**Films that contain tellurium: ionisation energy, electron affinity and minimum direct gap**

This table contains 10 films that contain tellurium. Their ionisation energy, electron affinity and minimum direct gap were computed with TPSS in VASP. The crystal structures had previously been relaxed with PBE.

| crystal | crystal structure | film | ionisation energy (eV) | electron affinity (eV) | minimum direct gap (eV) |
|---|---|---|---|---|---|
| Mg5TeSe3S(100) | Imm2 | 8.6 Å | 5.51 | 3.26 | 2.2 |
| ZnTe(11-20) | wurtzite | 8.7 Å | 5.43 | 3.24 | 2.2 |
| Zn2TeSe(11-20) | P3m1 | 8.4 Å | 5.59 | 3.56 | 2.0 |
| Cd5TeSe4(100) | I-4m2 | 4.5 Å | 5.52 | 3.71 | 1.8 |
| Sb4Te3Se3(010) | C2/m | 8.3 Å | 5.07 | 3.94 | 1.2 |
| Pb2TeSe(11-20) | R-3m | 9.0 Å | 4.81 | 3.67 | 1.2 |
| Pb2TeS(110) | P4/mmm | 6.3 Å | 4.51 | 3.48 | 1.1 |
| ZnHg2Te3(100) | Imm2 | 9.1 Å | 5.09 | 4.14 | 1.0 |
| Ge2BiSbTe5(010) | Cm | 12.3 Å | 4.71 | 3.96 | 0.8 |
| Ge2SnTe3(010) | Cm | 6.5 Å | 4.82 | 4.25 | 0.7 |

As a rule, crystals whose electron affinity is larger have a smaller minimum direct gap. One departure is seen for Cd5TeSe4(100), whose electron affinity of 3.71 eV is larger than the 3.48 eV of Pb2TeS(110), while its minimum direct gap of 1.8 eV is larger than the 1.1 eV of Pb2TeS(110). The 5 crystals that contain selenium have a mean minimum direct gap of 1.7 eV, against 1.2 eV for the remaining ones.